This table gives elastic constant C44, lattice parameter a, bulk modulus and effective electron mass for 9 crystals with the zinc-blende structure. None of these values are measured. They come from PBE calculations carried out in CP2K 2026.2.

```
crystal  C44 (GPa)  a (Å)  bulk modulus (GPa)  electron mass (mₑ)
TiC             60  4.731               166.1                0.54
HfC             61  5.027               158.6                0.46
BN             441  3.628               366.1                0.38
BP             187  4.549               161.1                0.31
MgTe            25  6.562                32.6                0.16
ZnO             62  4.631               127.5                0.12
CdS             25  5.943                53.9                0.12
ZnSe            36  5.752                56.8                0.09
ZnTe            30  6.201                44.2                0.07
```

The lattice parameter a and the elastic constant C44 tend to move in opposite directions here: a larger lattice parameter a usually comes with a lower elastic constant C44. HfC and TiC go against this trend. HfC has the larger lattice parameter a of the two (5.027 Å against 4.731 Å), yet its elastic constant C44 (61 GPa) is higher than that of TiC (60 GPa).